Crystals that contain strontium: effective hole mass, band gap, formation energy and effective electron mass

Using PBE as implemented in CP2K 2026.2, the effective hole mass, band gap, formation energy and effective electron mass of 8 crystals that contain strontium were calculated. The results are shown below.

| crystal | structure | hole mass (mₑ) | band gap (eV) | formation energy (eV/atom) | electron mass (mₑ) |
|---|---|---|---|---|---|
| Sr3Hf2O7 | I4/mmm | 1.3 | 3.673 | -3.30 | 0.51 |
| BaSrZrSnO6 | Pmm2 | 1.2 | 2.800 | -2.68 | 0.38 |
| Na3SrYSe4 | P-43m | 1.2 | 2.345 | -1.25 | 0.35 |
| BaSrZrSnO6 | Pmmm | 1.2 | 2.822 | -2.68 | 0.38 |
| SrCaO2 | P-6m2 | 0.8 | 3.063 | -2.70 | 0.75 |
| Ba5Sr3Zn4S12 | Pm | 0.7 | 2.223 | -1.71 | 0.38 |
| Sr4SeS3 | Pm-3m | 0.5 | 2.391 | -2.10 | 0.39 |
| Sr2YInTe5 | Cmc2_1 | 0.5 | 0.842 | -1.31 | 0.20 |

At 3.673 eV, the band gap of Sr3Hf2O7 is the largest listed here. The smallest value, 0.842 eV, is that of Sr2YInTe5. In general, the formation energy tends to be lower where the band gap is larger, though not in every case.

Na3SrYSe4 goes against this trend. Its band gap is larger than that of Ba5Sr3Zn4S12, 2.345 eV against 2.223 eV. Yet its formation energy is higher, -1.25 eV/atom against -1.71 eV/atom. For the 4 crystals in the table that contain oxygen, the mean band gap comes to 3.090 eV. The remaining crystals have a mean of 1.950 eV.